# Table of band gap, density of states near the Fermi level and surface energy for films with (11-20) faces

The table lists band gap, density of states near the Fermi level and surface energy for 8 films with (11-20) faces, calculated with PBE in VASP 6.6.1.

| crystal | crystal structure | film | band gap (eV) | DOS within 0.2 eV of the Fermi level (states/eV per atom) | surface energy (J/m²) |
|---|---|---|---|---|---|
| ZnCd(11-20) | WC type | 5.8 Å | 0.0 | 0.5 | 0.374 |
| CoAgAs4(11-20) | R-3m | 8.4 Å | 0.0 | 0.6 | 0.395 |
| InAg(11-20) | P3m1 | 4.9 Å | 0.0 | 0.5 | 0.488 |
| Al(11-20) | hcp | 4.3 Å | 0.0 | 0.4 | 0.949 |
| Zr(11-20) | hcp | 9.7 Å | 0.0 | 1.1 | 1.650 |
| NiPd(11-20) | R-3m | 6.7 Å | 0.0 | 1.6 | 1.657 |
| NiCu(11-20) | R-3m | 6.3 Å | 0.0 | 1.1 | 1.946 |
| TaN(11-20) | WC type | 13.3 Å | 0.0 | 0.4 | 3.101 |

Here the surface energy gives no clear indication of the density of states near the Fermi level. For Zr(11-20), the surface energy is 1.650 J/m² and the density of states near the Fermi level is 1.1 states/eV per atom. For NiPd(11-20), they are 1.657 J/m² and 1.6 states/eV per atom. The surface energies nearly agree, while the densities of states near the Fermi level do not.